## Debye temperature and shear modulus in crystals that contain strontium

We calculated the Debye temperature and shear modulus of 20 crystals that contain strontium. The method was SevenNet-0. The program was SevenNet 0.13.0. The results are collected in the table below. The mean atomic mass is not a calculated result. It follows directly from the chemical formula.

| crystal | structure | elastic Debye temperature (K) | mean atomic mass (u) | shear modulus (GPa) |
|---|---|---|---|---|
| Sr2TiMnO6 | Fm-3m | 570.90 | 37 | 81.54 |
| SrZrO3 | cubic perovskite | 555.06 | 45 | 86.14 |
| BaSrZr2O6 | Fm-3m | 532.04 | 50 | 87.36 |
| Sr2ScTaO6 | P4/mmm | 511.51 | 50 | 82.39 |
| Sr3HfSn2O9 | P4/mmm | 494.74 | 55 | 84.46 |
| BaSr2Hf3O9 | P4/mmm | 483.09 | 66 | 96.26 |
| SrHf2SnO6 | P4/mmm | 451.56 | 66 | 83.58 |
| Sr2CaO3 | P-3m1 | 451.48 | 44 | 53.56 |
| BaSrTa2O6 | Fm-3m | 419.97 | 68 | 75.21 |
| BaSrRu2O6 | P4/mmm | 395.97 | 52 | 51.85 |
| SrMnTeO6 | P312 | 391.22 | 41 | 38.75 |
| SrCaRu2O6 | Imm2 | 376.70 | 43 | 38.49 |
| SrZrC4 | C2/m | 358.74 | 38 | 29.63 |
| SrMgO4 | P2_1/c | 347.02 | 29 | 22.56 |
| Sr4IrRuO8 | C2/m | 344.82 | 55 | 40.14 |
| Ba3Sr2CaO6 | P-62m | 300.35 | 60 | 30.45 |
| SrY2B2O7 | R32 | 263.64 | 33 | 12.71 |
| Sr6SnPbO2 | Fm-3m | 215.11 | 88 | 20.19 |
| BaSrO4 | Amm2 | 203.61 | 48 | 10.74 |
| SrCaInPd2 | Cc | 172.61 | 91 | 13.66 |

The Debye temperature is highest for Sr2TiMnO6. Its value is 570.90 K. The Debye temperature is lowest for SrCaInPd2. Its value is 172.61 K. The shear modulus and the Debye temperature tend to move together. Where the shear modulus is higher, the Debye temperature is usually higher too. A few crystals may not follow this. Not every crystal follows this trend. Compare BaSr2Hf3O9 with Sr2TiMnO6. BaSr2Hf3O9 has the higher shear modulus of the two, 96.26 GPa against 81.54 GPa. Yet its Debye temperature is lower, 483.09 K against 570.90 K. Some crystals contain zirconium. There are 3 of them. On average, their Debye temperature is 481.95 K. For the others, the average is 376.14 K.